# Computed degree of spin polarisation near the Fermi level, density of states near the Fermi level and Fermi velocity of selected crystals of space group R3m

This table gives calculated values of the degree of spin polarisation near the Fermi level, density of states near the Fermi level and Fermi velocity for 7 crystals of space group R3m. All calculations were carried out with LDA in FLEUR MaX-R8.1. Each crystal structure was first relaxed with PBEsol, and the calculations were then performed on the relaxed structures.

```
crystal  degree of spin polarisation (%)  DOS within 0.2 eV of the Fermi level (states/eV per atom)  mean Fermi velocity (×10⁵ m/s)
CrAgTe2                            62.88                                                      0.210                             2.6
HfCrCN                             49.70                                                      0.750                             2.4
TiCrCN                             36.27                                                      0.738                             2.1
CdCoSe2                            21.96                                                      0.791                             2.7
MnHgSeS                            20.33                                                      0.531                             2.7
CdCoTe2                            17.97                                                      0.914                             3.2
CdCoS2                              1.67                                                      0.696                             3.1
```

CrAgTe2 has the highest degree of spin polarisation near the Fermi level in the table, at 62.88 %, whereas the lowest degree of spin polarisation near the Fermi level belongs to CdCoS2, at 1.67 %. On the whole, the Fermi velocity is lower where the degree of spin polarisation near the Fermi level is higher. CrAgTe2 and TiCrCN go against this tendency. The degree of spin polarisation near the Fermi level is higher for CrAgTe2 (62.88 %) than for TiCrCN (36.27 %), whereas the Fermi velocity of CrAgTe2, 2.6 ×10⁵ m/s, is higher than that of TiCrCN, 2.1 ×10⁵ m/s. Averaged over the 3 crystals that contain chromium, the degree of spin polarisation near the Fermi level is 49.62 %. The remaining crystals average 15.48 %.